Poisson's ratio and elastic constant C12 of crystals that contain selenium

The following table gives the Poisson's ratio and elastic constant C12 for 13 crystals that contain selenium. Every entry is the result of a SevenNet-0+D3(BJ) calculation performed with SevenNet.

```
crystal      structure  Poisson's ratio  C12 (GPa)
In2Sb2Te5Se        R3m             0.42       40.8
In2TeSe           P3m1             0.38       24.5
Th2SeN2         I4/mmm             0.36       58.7
MgCdSe2            R3m             0.36       39.8
Sc2Sb2Te5Se        R3m             0.36       26.9
GaInTeSe          P3m1             0.35       23.3
Bi2Se3             R3m             0.35       36.0
BiSbTeSe2          R3m             0.35       35.0
MoTeSe             R3m             0.34       68.0
Sr2NiSeO6         I4/m             0.33       83.9
In2SeS           P-3m1             0.33       35.5
Al4Te2SeS         P3m1             0.32       29.7
ZrTiSe2S2         P3m1             0.31       38.1
```

The Poisson's ratio gives little indication of the elastic constant C12 here. The two do not appear to be related in any clear way. No crystal in the table exceeds Sr2NiSeO6 in elastic constant C12 (83.9 GPa), and none falls below GaInTeSe (23.3 GPa).